**Computed elastic constant C13 and lattice parameter a across crystals of space group P3m1 that contain iridium**

Using the unnamed code and r2SCAN, we calculated the elastic constant C13 and lattice parameter a of 12 crystals of space group P3m1 that contain iridium, and the table that follows lists them for each crystal.

| crystal | C13 (GPa) | a (Å) |
|---|---|---|
| Pt2RhIr | 201.7 | 2.7378 |
| CuPtIrRu | 170.9 | 2.7063 |
| Cu2RhIr | 135.8 | 2.6587 |
| AgRhIr2 | 135.0 | 2.7331 |
| AlCuIr2 | 131.5 | 2.7327 |
| CuAgRhIr | 120.3 | 2.7131 |
| AlCuIr | 115.3 | 2.7666 |
| CuAgIrRu | 113.5 | 2.7142 |
| Ag2RhIr | 105.3 | 2.7633 |
| AlCuAgIr | 98.4 | 2.7962 |
| Al2RhIr | 92.0 | 2.8152 |
| Al3CuIr | 72.2 | 4.1821 |

There is a general tendency in the table for the elastic constant C13 to decrease as the lattice parameter a increases. You can see an exception in Pt2RhIr and CuAgRhIr: Pt2RhIr has the larger lattice parameter a of the two, 2.7378 Å compared with 2.7131 Å, and still its elastic constant C13 (201.7 GPa) is higher than that of CuAgRhIr (120.3 GPa). In lattice parameter a, Pt2RhIr and CuAgRhIr hardly differ (2.7378 Å against 2.7131 Å). In elastic constant C13, however, they do: 201.7 GPa for Pt2RhIr, 120.3 GPa for CuAgRhIr. As for the elastic constant C13, the two ends of the range are marked by Pt2RhIr with 201.7 GPa and by Al3CuIr with 72.2 GPa.

Whether all of these crystals can be made is not something these calculations reveal, and some exist only on paper.